The table lists the change in volume per atom and substitution energy of 9 oxygen-doped crystals. All values were calculated with rVV10 in the unnamed code.

\begin{tabular}{lrrrr}
\hline
crystal & crystal structure & defect & change in volume (\%) & substitution energy (eV) \\
\hline
W2N3 & P6\_3/mmc & O-doped, cell of 40 atoms & 0.00 & -3.091 \\
TaS2 & R-3m & O-doped, cell of 24 atoms & -1.45 & -1.807 \\
GeSe & Pnma & O-doped, cell of 32 atoms & -1.48 & -1.449 \\
WMo3S8 & P-6m2 & O-doped, cell of 36 atoms & -1.18 & -1.299 \\
InSbS & C2/m & O-doped, cell of 36 atoms & -1.08 & -0.988 \\
BP & R3m & O-doped, cell of 50 atoms & -2.68 & -0.164 \\
MnCl2 & R-3m & O-doped, cell of 36 atoms & -1.83 & -0.106 \\
BN & R3m & O-doped, cell of 64 atoms & -1.12 & 1.382 \\
C & P6\_3/mmc & O-doped, cell of 36 atoms & -0.61 & 2.882 \\
\hline
\end{tabular}

The change in volume per atom ranges from -2.68 % for O-doped BP to 0.00 % for O-doped W2N3. The substitution energy shows no clear trend with the change in volume per atom.

All defects are neutral, and their energies refer to exchange of atoms with the pure elements.